The table below lists the density and volume per atom of 18 crystals that contain phosphorus, as calculated with PET-OMat-S+D3(BJ) in UPET. Mean atomic masses were derived from the formulas and are not outputs of the calculations. It cannot be concluded from these calculations that all of the crystals can be prepared, and some of them exist only on paper.

```
crystal           structure  mean atomic mass (u)  density (g/cm³)  volume per atom (Å³)
LiVPO5                 Aem2                  21.1              3.2                10.968
BP              zinc blende                  20.9              3.0                11.405
NbP                  I4_1md                  61.9              6.6                15.606
Al4P3N                 Amm2                  26.9              2.6                17.357
Ca3Ag3As2P              P-6                  69.4              5.7                20.195
GaAlP2                I-42d                  39.7              3.3                20.220
Na3AlP2                Ibam                  26.3              2.1                21.109
Al3InP4               I-42m                  40.0              3.1                21.408
Al3Ga2As3P2            Imm2                  50.7              3.9                21.738
AlInP2               Pmc2_1                  50.9              3.7                22.683
GaIn5P6               P-4m2                  69.1              4.7                24.613
Na4HgP2                R-3m                  50.6              3.4                25.089
AuAsP2Se7                C2                  80.6              5.1                26.314
GaInSbP                P3m1                  84.3              5.2                27.131
In12BiSb2As3P6           P1                  93.4              5.4                28.780
BaCd2AsP               P4mm                  93.6              5.3                29.471
In4Sb2AsP                Pm                 101.1              5.4                30.876
In4Sb3P               P-43m                 106.9              5.5                32.557
```

Of the crystals listed, In4Sb3P has the largest volume per atom, 32.557 Å³, and LiVPO5 has the smallest volume per atom, 10.968 Å³. The mean atomic masses roughly follow the volumes per atom, with the higher mean atomic masses found mostly among the crystals of larger volume per atom. Compare Na4HgP2 and Ca3Ag3As2P: the volume per atom is larger for Na4HgP2 (25.089 Å³ against 20.195 Å³), whereas the mean atomic mass of Na4HgP2 is lower (50.6 u against 69.4 u). This does not follow the tendency. A mean volume per atom of 29.836 Å³ is obtained for the 4 crystals that contain antimony, compared with 20.584 Å³ for the others.